### Calculated elastic constant C11 and band gap for crystals that contain sulfur

Using VASP 6.6.1 at the PBEsol level, we calculated the elastic constant C11 and band gap of 17 crystals that contain sulfur. The values are listed below.

```
crystal      structure  C11 (GPa)  band gap (eV)
ZnS        zinc blende     106.36          2.087
AlAuS2            R-3m     113.90          1.444
Mg2TeS             R3m      68.31          1.377
Zn4TeSe2S        P-42m      87.59          0.999
Mg3Hg2S5         I-4m2      88.57          0.989
NaCrS2           P-3m1     132.97          0.901
KNbS2         P6_3/mmc     147.86          0.820
MgPb2SeS2        P-3m1      94.29          0.218
NdS          rock salt     203.36          0.000
Hg4SeS3          P-43m      68.31          0.000
WS3             P4/nmm      95.38          0.000
Hg5Se4S            R3m      77.49          0.000
TiS            WC type     249.04          0.000
Cu2TeS           I-42d      82.97          0.000
CoS          rock salt     321.78          0.000
Mg3ZnSeS3        Pm-3m     147.51          0.000
ZnCd2TeS2         P3m1      77.76          0.000
```

Averaged over the 4 crystals that contain tellurium, the elastic constant C11 is 79.16 GPa. The remaining crystals average 142.06 GPa. In this table there is no clear relation between the band gap and the elastic constant C11.